### Crystals of space group I4/mmm: density of states near the Fermi level, Fermi velocity and density

For 10 crystals of space group I4/mmm, the density of states near the Fermi level, Fermi velocity and density were calculated with PBE+D3(BJ) using CP2K 2026.2, and the results are given below. The column for mean atomic mass follows from the formula of each crystal and does not depend on the calculations.

```
crystal  DOS within 0.2 eV of the Fermi level (states/eV per atom)  mean Fermi velocity (×10⁵ m/s)  mean atomic mass (u)  density (g/cm³)
In2Se                                                         0.17                            5.31                102.87              5.4
LaB2                                                          0.53                            5.67                 53.51              4.8
Li3Ag                                                         0.36                            8.09                 32.17              3.5
In2Cu                                                         0.37                           12.70                 97.73              8.1
LaC2                                                          0.30                            8.37                 54.31              5.4
InHg2                                                         0.36                           12.50                172.00             11.3
InCd2                                                         0.36                           12.24                113.21              8.0
Sn                                                            0.55                           15.28                118.71              7.2
CuSn2                                                         0.40                           10.08                100.32              7.7
InPb2                                                         0.54                           12.30                176.41              9.8
```

Among these crystals, the density is highest for InHg2 (11.3 g/cm³) and lowest for Li3Ag (3.5 g/cm³). The density and the mean atomic mass tend to rise together: a higher density usually goes with a higher mean atomic mass. The tendency does not hold for In2Cu and Sn. Although the density of In2Cu is higher (8.1 g/cm³ against 7.2 g/cm³), its mean atomic mass is lower (97.73 u against 118.71 u). The atoms of Sn are heavier on average, yet Sn is the less dense of the two. This is because they take up more room, with a volume per atom of 27.34 Å³ against 20.12 Å³ for In2Cu. For the 5 crystals that contain indium, the mean density comes to 8.5 g/cm³. The remaining crystals have a mean of 5.7 g/cm³.